For 6 crystals of space group Imma that contain tungsten, the lattice parameter b and shear modulus were calculated with PET-OMat-S using UPET, and the results are given below.

```
crystal  b (Å)  shear modulus (GPa)
PdWS4     7.39                 15.7
WSnS4     7.91                 23.2
ScVW      5.25                 28.5
TiVW      5.21                 42.3
HfVW      5.27                 49.5
CoIrW     5.12                133.8
```

The shear modulus ranges from 15.7 GPa for PdWS4 to 133.8 GPa for CoIrW. Most crystals with a higher shear modulus show a smaller lattice parameter b, although the pattern is not strict. WSnS4 has a higher shear modulus than PdWS4 (23.2 GPa against 15.7 GPa), yet its lattice parameter b is larger: 7.91 Å against 7.39 Å.